**Calculated volume per atom, density and minimum direct gap for crystals of space group Immm that contain oxygen**

This table holds volume per atom, density and minimum direct gap for 6 crystals of space group Immm that contain oxygen. The values come from PBEsol calculations in ABINIT 10.8.3. Mean atomic masses are taken from the formula and were not calculated.

```
crystal,volume per atom (Å³),mean atomic mass (u),density (g/cm³),minimum direct gap (eV)
HfSi2GeO8,9.38,36.27,6.42,2.5
Si2GeSnO8,9.29,31.29,5.60,2.5
K2ZnO2,17.27,35.11,3.38,0.6
Ca2MgO3,12.20,25.41,3.46,4.3
K2PdO2,16.83,43.32,4.27,1.4
Si3GeO8,8.20,23.74,4.80,3.9
```

The density ranges from 3.38 g/cm³ for K2ZnO2 to 6.42 g/cm³ for HfSi2GeO8. Volume per atom and density mostly move in opposite directions here.

One exception: HfSi2GeO8 has a larger volume per atom than Si3GeO8 (9.38 Å³ against 8.20 Å³), while its density is higher (6.42 g/cm³ against 4.80 g/cm³). Why HfSi2GeO8 is denser than Si3GeO8: its mean atomic mass is 36.27 u, against 23.74 u. This more than offsets its larger volume per atom, as density equals mean atomic mass divided by volume per atom. Mean density: 5.61 g/cm³ for the 3 crystals that contain germanium, 3.70 g/cm³ for the rest.